**Table: density and volume per atom of crystals of space group P6/mmm**

Entries: 7 crystals of space group P6/mmm. Columns: density and volume per atom, as calculated with RPBE in VASP 6.6.1. Mean atomic mass comes from the formula alone, not from the calculations.

```
crystal  density (g/cm³)  mean atomic mass (u)  volume per atom (Å³)
HfB2                11.0                 66.70                 10.10
TiB2                 4.4                 23.16                  8.72
ZrB2                 6.0                 37.61                 10.44
B                    2.6                 10.81                  6.79
Sb                   7.2                121.76                 28.21
In                   6.5                114.82                 29.24
W                   18.2                183.84                 16.80
```

The volume per atom spans 6.79 Å³ (B) to 29.24 Å³ (In). Where the mean atomic mass is higher, the volume per atom is larger in most cases. The comparison between W and In breaks the pattern. The mean atomic mass is 183.84 u for W and 114.82 u for In, but the volume per atom of W, 16.80 Å³, is smaller than the 29.24 Å³ found for In. Going down the group in TiB2 8.72 Å³, ZrB2 10.44 Å³, HfB2 10.10 Å³, the volume per atom does not move in one direction throughout. Of the entries, 4 contain boron. Their volume per atom averages 9.01 Å³, that of the others 24.75 Å³.